# Computed mean nearest-neighbour distance, work function and density of states near the Fermi level across films that contain ruthenium

Here you will find 10 films that contain ruthenium with their mean nearest-neighbour distance, work function and density of states near the Fermi level, each value calculated using PBE as implemented in the unnamed plane-wave code.

| crystal | crystal structure | film | mean nearest-neighbour distance (Å) | work function (eV) | DOS within 0.2 eV of the Fermi level (states/eV per atom) |
|---|---|---|---|---|---|
| Ru4Si2GePb(100) | – | 10 Å, Pb at the surface | 2.46 | 4.03 | 0.84 |
| Al4CuRu(100) | P4/nmm | 10.3 Å | 2.49 | 4.36 | 0.46 |
| LuRu2Si2(100) | I4/mmm | 6.2 Å | 2.50 | 4.42 | 0.69 |
| LuRuB4(010) | Pbam | 17.1 Å | 1.96 | 4.47 | 0.25 |
| NiRu5(100) | Pmn2_1 | 8.1 Å | 2.54 | 4.48 | 1.54 |
| Ti2Al3Ru5(110) | – | 11 Å, Ti at the surface | 2.58 | 4.71 | 0.71 |
| NiPtRu2(010) | C2/m | 6.7 Å | 2.54 | 4.72 | 1.79 |
| Al2CoRu(110) | Heusler | 4.2 Å | 2.52 | 4.76 | 1.62 |
| Ru2SbP(100) | Pmn2_1 | 6.3 Å | 2.36 | 4.76 | 0.59 |
| Ni2RuSi6(001) | Immm | 5.8 Å | 2.33 | 4.98 | 0.52 |

At 2.58 Å, Ti2Al3Ru5(110) tops the table in mean nearest-neighbour distance, while LuRuB4(010) sits at the bottom with 1.96 Å. By and large, the density of states near the Fermi level and the mean nearest-neighbour distance rise together here: where the density of states near the Fermi level is higher, the mean nearest-neighbour distance is usually larger too.

Al2CoRu(110) runs against this trend. Its density of states near the Fermi level is higher than that of Ti2Al3Ru5(110) (1.62 states/eV per atom against 0.71 states/eV per atom), yet its mean nearest-neighbour distance is smaller (2.52 Å against 2.58 Å). Likewise, Ru4Si2GePb(100) has a higher density of states near the Fermi level than LuRu2Si2(100) (0.84 states/eV per atom and 0.69 states/eV per atom), while its mean nearest-neighbour distance of 2.46 Å is smaller than the 2.50 Å found for LuRu2Si2(100).